For 10 crystals of space group P6_3/mmc that contain oxygen, the table gives band gaps. The values come from PBE calculations run in ABINIT. Geometries come from a prior relaxation with PBEsol. Unlike the other columns, the mean atomic mass needs no calculation beyond the formula.

```json
[
  {"crystal": "ScAgO2", "band gap (eV)": 2.3, "mean atomic mass (u)": 46},
  {"crystal": "InAgO2", "band gap (eV)": 0.4, "mean atomic mass (u)": 64},
  {"crystal": "MgO", "band gap (eV)": 3.4, "mean atomic mass (u)": 20},
  {"crystal": "YAgO2", "band gap (eV)": 2.7, "mean atomic mass (u)": 57},
  {"crystal": "TiO2", "band gap (eV)": 3.4, "mean atomic mass (u)": 27},
  {"crystal": "GeO2", "band gap (eV)": 2.9, "mean atomic mass (u)": 35},
  {"crystal": "Zn2Al2O5", "band gap (eV)": 2.2, "mean atomic mass (u)": 29},
  {"crystal": "InCuO2", "band gap (eV)": 0.4, "mean atomic mass (u)": 53},
  {"crystal": "GaAgO2", "band gap (eV)": 0.8, "mean atomic mass (u)": 52},
  {"crystal": "AlAgO2", "band gap (eV)": 1.6, "mean atomic mass (u)": 42}
]
```

On the whole, band gap runs against mean atomic mass: where the mean atomic mass is higher, the band gap tends to be smaller. The trend does not hold for YAgO2 and AlAgO2. Although the mean atomic mass of YAgO2 is higher (57 u versus 42 u), its band gap is larger (2.7 eV versus 1.6 eV). AlAgO2 1.6 eV, GaAgO2 0.8 eV, InAgO2 0.4 eV: one element steps down its group, and the band gap goes down with each step.